# Comparing band gaps among crystals that contain scandium

For 6 crystals that contain scandium, the band gaps were computed with revPBE. The program used was ABINIT 10.8.3. The table summarises the results. These calculations start from crystal structures that had been relaxed with PBEsol. The mean atomic mass is included for comparison. It is fixed by the formula and is not a computed result.

\begin{tabular}{lrr}
\hline
crystal & band gap (eV) & mean atomic mass (u) \\
\hline
ScAlInN3 (P3m1) & 1.2 & 38.1 \\
ScGa2InO6 (R3) & 2.9 & 39.5 \\
Sc2Al3Ga3N8 (Pm) & 3.0 & 30.8 \\
Y2ScInN4 (P2/m) & 0.8 & 49.2 \\
Sc3GaInN5 (I4mm) & 0.5 & 38.9 \\
ScAl2N3 (P3m1) & 3.0 & 23.5 \\
\hline
\end{tabular}

In most cases, a crystal whose band gap is larger has a mean atomic mass that is lower. The tendency does not hold for every pair. Compare ScGa2InO6 and ScAlInN3: ScGa2InO6 has the larger band gap (2.9 eV against 1.2 eV), while its mean atomic mass is higher (39.5 u against 38.1 u). It is useful to divide the table into two groups. For the 3 crystals that contain aluminium, the mean band gap is 2.4 eV. For the other crystals it is 1.4 eV.